**Calculated maximum zone-centre phonon frequency without LO shift, mean nearest-neighbour distance and band gap of crystals that contain oxygen**

We consider here 15 crystals that contain oxygen, whose maximum zone-centre phonon frequency without LO shift, mean nearest-neighbour distance and band gap were computed with r2SCAN in the unnamed code and are listed in the table that follows.

| crystal | structure | max. phonon at Γ, no LO shift (cm⁻¹) | mean nearest-neighbour distance (Å) | band gap (eV) |
|---|---|---|---|---|
| BiBrO | Pnma | 496.85 | 2.4590 | 3.1 |
| GePb3O4 | I4mm | 519.11 | 2.1500 | 1.4 |
| SrSiO3 | cubic perovskite | 634.72 | 1.9804 | 3.8 |
| VO2 | P4_2/mnm | 645.62 | 1.9098 | 0.0 |
| SrHfO3 | R-3 | 665.14 | 2.1313 | 5.2 |
| TiO2 | P4_2/nmc | 671.26 | 1.8846 | 2.9 |
| ZnGa2O4 | spinel | 709.23 | 1.9760 | 3.2 |
| Mg3ZnSn2O8 | R-3m | 720.65 | 2.0020 | 1.9 |
| ZrCdO3 | R3c | 749.65 | 2.0921 | 3.2 |
| SiSn6O8 | F-43m | 832.10 | 1.9378 | 1.8 |
| Na2TaNbO6 | P4/mmm | 895.76 | 2.1352 | 2.1 |
| BaMoO4 | I4_1/a | 907.63 | 1.9350 | 4.5 |
| Ti3GeO8 | P312 | 1034.42 | 1.7744 | 4.0 |
| B3BiO6 | C2 | 1476.52 | 1.4455 | 4.4 |
| Li2CO3 | C2/m | 1483.05 | 1.5398 | 5.3 |

Taken as a whole, the table shows the mean nearest-neighbour distance decreasing as the maximum zone-centre phonon frequency without LO shift increases, albeit not in every case. Compare Na2TaNbO6 with VO2: the maximum zone-centre phonon frequency without LO shift is higher for Na2TaNbO6 (895.76 cm⁻¹, against 645.62 cm⁻¹), whereas the mean nearest-neighbour distance is larger (2.1352 Å, against 1.9098 Å).